Calculated maximum shift of a host atom, defect formation energy and outward shift of the neighbours of point defects in crystals that contain silicon

The table below lists maximum shift of a host atom, defect formation energy and outward shift of the neighbours for 13 point defects in crystals that contain silicon. All values were calculated with PET-OMAD-S in UPET 0.3.1.

```
crystal	crystal structure	defect	max. shift of a host atom (Å)	defect formation energy (eV)	mean outward shift of neighbours (Å)
WMoSi3Ge	P2_1/m	Si-on-W antisite, cell of 24 atoms	0.132	3.78	0.039
TaWSi4	Cmmm	Si-on-W antisite, cell of 36 atoms	0.076	3.38	0.065
TaSi2	Fddd	Ta vacancy, cell of 35 atoms	0.171	3.26	-0.051
Si3Ge	Pmm2	Si vacancy (site 3 of 3), +1% biaxial strain in the (100) plane, cell of 31 atoms	0.473	3.08	-0.280
BaSi2	CdI2 type	Ba vacancy, cell of 26 atoms	0.103	2.40	0.005
CaSi2	CdI2 type	Ca vacancy, cell of 26 atoms	0.031	2.28	-0.018
RuSi	CsCl type	Si-on-Ru antisite, cell of 32 atoms	0.062	1.94	0.062
ZrTaIr2Si2	Pmn2_1	Si-on-Ir antisite (site 2 of 2), cell of 24 atoms	0.120	1.65	0.070
SiGe2Sn	R3m	Sn vacancy, cell of 27 atoms	0.688	1.65	-0.570
Ti3TaSi4	Pmmm	Ta vacancy, cell of 31 atoms	0.154	1.27	-0.044
Pd3Pt3Si2Ge	P-62m	Si-on-Pd antisite, cell of 27 atoms	1.160	1.20	-0.027
CoSi2	fluorite	Si-on-Co antisite, cell of 24 atoms	0.132	0.64	0.132
Si2GeSnC2	P3m1	C vacancy (next to 4 Si), cell of 23 atoms	1.324	-0.47	-0.246
```

At the two ends of the outward shift of the neighbours range sit the Si-on-Co antisite in CoSi2, with 0.132 Å, and the Sn vacancy in SiGe2Sn, with -0.570 Å. The maximum shift of a host atom and the outward shift of the neighbours broadly move in opposite directions: where the maximum shift of a host atom is larger, the outward shift of the neighbours is mostly smaller. For the Si-on-Co antisite in CoSi2 and the Ca vacancy in CaSi2 the pattern is reversed: the Si-on-Co antisite in CoSi2 leads in maximum shift of a host atom (0.132 Å against 0.031 Å), yet its outward shift of the neighbours is larger (0.132 Å against -0.018 Å). All defects are treated as neutral, with energies given for exchange of atoms with the pure elements.